## Crystals that contain arsenic: calculated band gap and mean nearest-neighbour distance

In a series of VASP calculations with optB88-vdW, the band gap and mean nearest-neighbour distance were determined for 8 crystals that contain arsenic, and the table summarizes the outcome.

| crystal | band gap (eV) | mean nearest-neighbour distance (Å) |
|---|---|---|
| LiRh2As (Heusler) | 0.0 | 2.5748 |
| GaAlAs2 (P-4m2) | 0.8 | 2.4796 |
| AlGaIn2As2P2 (Fmm2) | 0.4 | 2.4739 |
| MgSiAs2 (I-42d) | 1.3 | 2.4499 |
| Al2InAsP2 (P3m1) | 1.4 | 2.4356 |
| Ga2AsN (P3m1) | 0.0 | 2.1158 |
| AlAsPN (Pmm2) | 0.0 | 2.1046 |
| GaBAsN (Amm2) | 1.4 | 1.6865 |

In the present set, the mean nearest-neighbour distance varies without any clear dependence on the band gap.